Calculated maximum zone-centre phonon frequency without LO shift, formation energy, volume per atom and minimum optical phonon frequency of crystals of space group Cmmm

So far, 8 crystals of space group Cmmm have been calculated with SevenNet-l3i5 in SevenNet, and their maximum zone-centre phonon frequency without LO shift, formation energy, volume per atom and minimum optical phonon frequency are listed in the table.

```
crystal    max. phonon at Γ, no LO shift (cm⁻¹)  formation energy (eV/atom)  volume per atom (Å³)  min. optical phonon at Γ (cm⁻¹)
Sc2InBN4                                 632.67                     -0.4819                10.985                             -693
ZnCu3F8                                  420.82                     -1.7361                11.757                               29
TaSbO4                                   703.78                     -2.0477                13.910                             -129
Hf2Ti2CN                                 522.71                     -0.9757                14.425                               33
WMo                                      216.60                     -0.0430                16.084                              126
NbW                                      181.70                     -0.0549                17.068                              122
BiSbN2Cl2                                731.00                      0.1475                19.494                               39
Ba3CaSi8                                 352.43                     -0.3237                24.573                              -77
```

As a rule, a higher formation energy goes along with a higher minimum optical phonon frequency in this table. The trend does not hold for Sc2InBN4 and ZnCu3F8. Although Sc2InBN4 has the higher formation energy (-0.4819 eV/atom against -1.7361 eV/atom), its minimum optical phonon frequency is lower: -693 cm⁻¹ against 29 cm⁻¹. For formation energy, the range runs from -2.0477 eV/atom for TaSbO4 up to 0.1475 eV/atom for BiSbN2Cl2.

Where the phonon table shows a negative frequency, the frequency is in fact imaginary. This indicates that the structure is not stable in its present form.